## Notes on point defects in crystals that contain nitrogen: change in volume per atom and substitution energy

Calculations with PET-OMat-S in UPET give the change in volume per atom and substitution energy of 12 point defects in crystals that contain nitrogen. The table collects the results.

| crystal | crystal structure | defect | change in volume (%) | substitution energy (eV) |
|---|---|---|---|---|
| ZrN | rock salt | Ti-doped, cell of 32 atoms | −1.1 | 0.4 |
| GaN | Cmc2_1 | Sn-doped, −1.2% biaxial strain in the (11-20) plane, cell of 32 atoms | 1.1 | 2.3 |
| Ti3MoCN3 | Amm2 | Bi-doped, cell of 32 atoms | 4.3 | 5.4 |
| MoN | P6_3/mmc | La-doped, cell of 32 atoms | 3.8 | 0.9 |
| TaNbN | P3m1 | Mo-doped, cell of 27 atoms | −0.5 | 1.0 |
| TaNb2N3 | P-6m2 | Sb-doped, cell of 24 atoms | 2.3 | 5.5 |
| TaNbCN | R3m | W-doped, cell of 28 atoms | −0.4 | 1.8 |
| AlGa2In3N6 | P3m1 | Ge-doped, cell of 36 atoms | −2.2 | −0.7 |
| NbN | I4_1md | S-doped, cell of 36 atoms | 2.3 | 2.0 |
| Sc5In2N7 | C2/m | Hf-doped, cell of 28 atoms | 0.2 | 0.1 |
| Ga4AsN3 | P-43m | Si-doped, cell of 32 atoms | −0.7 | −0.6 |
| YSc4InN6 | Cm | Sn-doped, cell of 24 atoms | 1.0 | 5.2 |

At the top of the range lies Bi-doped Ti3MoCN3, with a change in volume per atom of 4.3 %. At the bottom lies Ge-doped AlGa2In3N6, with −2.2 %. Crystals with a larger change in volume per atom tend to have a higher substitution energy as well. The rule is not strict. Not every pair follows this. La-doped MoN has a change in volume per atom of 3.8 %, and Sn-doped YSc4InN6 one of 1.0 %. The substitution energy of La-doped MoN is lower, however, at 0.9 eV compared with 5.2 eV. Another exception appears when Hf-doped Sc5In2N7 is compared with Mo-doped TaNbN. Hf-doped Sc5In2N7 has a larger change in volume per atom (0.2 % against −0.5 %). Its substitution energy is still lower (0.1 eV against 1.0 eV). We may divide the table into two groups. The 3 crystals that contain gallium have a mean change in volume per atom of −0.6 %. The others have one of 1.3 %. The defect energies are for neutral defects. Atoms are taken to be exchanged with the pure elements.